**Crystals of three elements and their transverse speed of sound and Young's modulus**

The table below lists transverse speed of sound and Young's modulus for 9 crystals of three elements, all calculated with SOGGA in VASP 6.6.1.

| crystal | transverse speed of sound (km/s) | Young's modulus (GPa) |
|---|---|---|
| Ti2Co3Ir3 (R-3m) | 3.3 | 389.96 |
| YAl3O6 (R3) | 4.8 | 273.85 |
| TeSeO6 (R-3) | 4.4 | 259.26 |
| Y3AlO6 (R3) | 3.7 | 183.47 |
| CuSi2P3 (Imm2) | 4.0 | 139.23 |
| W2S5O (I4/mmm) | 3.0 | 119.25 |
| Ga6As5N (P31m) | 2.9 | 115.84 |
| LaScO3 (P-6m2) | 3.0 | 102.73 |
| CaCuBi (Pnma) | 2.1 | 82.02 |

In this set the Young's modulus is highest for Ti2Co3Ir3 (389.96 GPa) and lowest for CaCuBi (82.02 GPa). Crystals with a higher Young's modulus tend to have a higher transverse speed of sound as well. Against the trend, Ti2Co3Ir3 combines a higher Young's modulus than TeSeO6 (389.96 GPa versus 259.26 GPa) with a lower transverse speed of sound (3.3 km/s versus 4.4 km/s).